# Crystals of space group P4/nmm that contain germanium: densities of states near the Fermi level

Using LDA in GPAW 26.7.0, we calculated the densities of states near the Fermi level of 7 crystals of space group P4/nmm that contain germanium, and the results are listed below. For the record, r2SCAN was used to relax the crystal structures before these values were calculated. Unlike the other columns, the mean atomic mass comes straight from the formula rather than from the calculations.

| crystal | DOS within 0.2 eV of the Fermi level (states/eV per atom) | mean atomic mass (u) |
|---|---|---|
| YPt2Ge2 | 0.532 | 124.87 |
| PdIrGe | 0.665 | 123.76 |
| PdWGe | 0.620 | 120.96 |
| TaPdGe | 0.659 | 120.00 |
| PdMoGe | 0.645 | 91.67 |
| VPdGe | 0.982 | 76.66 |
| TiPdGe | 0.822 | 75.64 |

On the whole, mean atomic mass and density of states near the Fermi level pull in opposite directions here: where the mean atomic mass is higher, the density of states near the Fermi level is usually lower. Exceptions exist. Take PdIrGe: its mean atomic mass, 123.76 u, is higher than that of PdMoGe, 91.67 u. Yet its density of states near the Fermi level, 0.665 states/eV per atom, is higher than that of PdMoGe, 0.645 states/eV per atom. Of all entries, VPdGe has the highest density of states near the Fermi level at 0.982 states/eV per atom, and YPt2Ge2 has the lowest density of states near the Fermi level at 0.532 states/eV per atom.